### Change in volume per atom, density of states near the Fermi level and distance to the site's neighbours, computed for point defects in crystals that contain selenium

So what's in the table: 6 point defects in crystals that contain selenium, with change in volume per atom, density of states near the Fermi level and distance to the site's neighbours for each, worked out using LDA in CP2K.

```
crystal,crystal structure,defect,change in volume (%),DOS within 0.4 eV of the Fermi level (states/eV per atom),mean distance to neighbours (Å)
TiSn3Se8,C2/m,6.25% Sb,5.13,0.288,2.746
MoSnSe4,P-6m2,"I-doped, cell of 24 atoms",2.63,0.365,2.780
Ti2SeS,Imm2,25% Te,3.57,0.368,2.609
Mo2Te3Se,Pm,8.33% Bi,-0.22,0.373,2.820
ZrSe3,P2_1/m,25% La,6.46,0.377,2.976
Bi2Se,P-3m1,"Te-doped, cell of 36 atoms",1.03,0.561,3.197
```

- In most cases, a crystal with a higher density of states near the Fermi level also has a larger distance to the site's neighbours.
- Ti2SeS with 25% Te and TiSn3Se8 with 6.25% Sb don't follow the trend. The density of states near the Fermi level of Ti2SeS with 25% Te is 0.368 states/eV per atom, that of TiSn3Se8 with 6.25% Sb 0.288 states/eV per atom, yet Ti2SeS with 25% Te has the smaller distance to the site's neighbours: 2.609 Å against 2.746 Å.
- The largest distance to the site's neighbours in the table belongs to Te-doped Bi2Se, at 3.197 Å, and the smallest to Ti2SeS with 25% Te, at 2.609 Å.